## Calculated density and band gap of crystals that contain calcium

The density and band gap given here for 10 crystals that contain calcium were calculated, with HISS as the method and the unnamed code as the code. The calculations do not establish that all of these crystals can be made, and a few of them exist only on paper.

```
crystal,structure,density (g/cm³),band gap (eV)
Ca6SiGeO2,P4/mmm,3.0,0.70
CaSiO3,cubic perovskite,4.3,7.32
Ca2SiGeO6,Fm-3m,4.8,5.46
CaCuAs,P6_3/mmc,4.9,0.88
CaGeO3,cubic perovskite,5.2,4.12
SrCaGe2O6,P4/mmm,5.8,3.75
Ba7CaPb16,Pm,7.9,0.17
CaPb2,Pnma,7.9,0.00
BaCa7Pb16,Pm,8.1,0.00
BaCaPb4,Pnma,8.2,0.00
```

BaCaPb4 has the highest density in the table, 8.2 g/cm³, and Ca6SiGeO2 the lowest, 3.0 g/cm³. In most cases, the crystal with the higher density has the smaller band gap. An example that does not fit is CaGeO3, whose density (5.2 g/cm³) is higher than that of Ca6SiGeO2 (3.0 g/cm³), although its band gap (4.12 eV) is larger than that of Ca6SiGeO2 (0.70 eV). Splitting the table helps here: 4 crystals contain lead, with a mean density of 8.0 g/cm³, while the other crystals average 4.7 g/cm³.